Mean nearest-neighbour distance and band gap of crystals that contain magnesium

The table below lists the mean nearest-neighbour distance and band gap of 14 crystals that contain magnesium, as calculated with PBE in the unnamed plane-wave code. Mean atomic masses are fixed by the chemical formula and therefore require no calculation. Measured band gaps are usually larger than those obtained with PBE.

| crystal | structure | mean nearest-neighbour distance (Å) | mean atomic mass (u) | band gap (eV) |
|---|---|---|---|---|
| MgH4Cl2O2 | C2/m | 1.38 | 14.58 | 5.3 |
| Mg3AlGaO6 | R3m | 1.96 | 24.15 | 2.9 |
| MgS | P3m1 | 2.47 | 28.18 | 3.4 |
| Mg2ZnCuO4 | R3m | 2.13 | 30.19 | 0.0 |
| YMgScO4 | Aem2 | 2.02 | 31.74 | 3.6 |
| Mg5SeS4 | R3m | 2.48 | 32.87 | 2.7 |
| Mg2ZnCdO4 | Amm2 | 2.01 | 36.30 | 1.5 |
| MgNi4S8 | R-3m | 2.30 | 39.66 | 0.0 |
| CaMg2HgO4 | R3m | 2.25 | 44.16 | 1.2 |
| MgZnCd2O4 | P3m1 | 2.05 | 47.31 | 0.4 |
| MgAgP | P-62m | 2.64 | 54.38 | 0.0 |
| MgPbSe2 | P3m1 | 2.69 | 97.36 | 1.1 |
| Mg3Bi2 | P-3m1 | 2.99 | 98.17 | 0.0 |
| YMgBiSb | P4/nmm | 3.11 | 110.99 | 0.0 |

- As a rule, those crystals whose mean nearest-neighbour distance is larger also have a mean atomic mass that is higher.
- Not every crystal fits. MgS has a larger mean nearest-neighbour distance than Mg2ZnCdO4 (2.47 Å against 2.01 Å), but a lower mean atomic mass (28.18 u against 36.30 u).
- A similar mean nearest-neighbour distance does not imply a similar mean atomic mass: MgAgP and MgPbSe2 have mean nearest-neighbour distances of 2.64 Å and 2.69 Å but mean atomic masses of 54.38 u and 97.36 u.
- At the upper end of the range of mean nearest-neighbour distances stands YMgBiSb with 3.11 Å, and at the lower end MgH4Cl2O2 with 1.38 Å.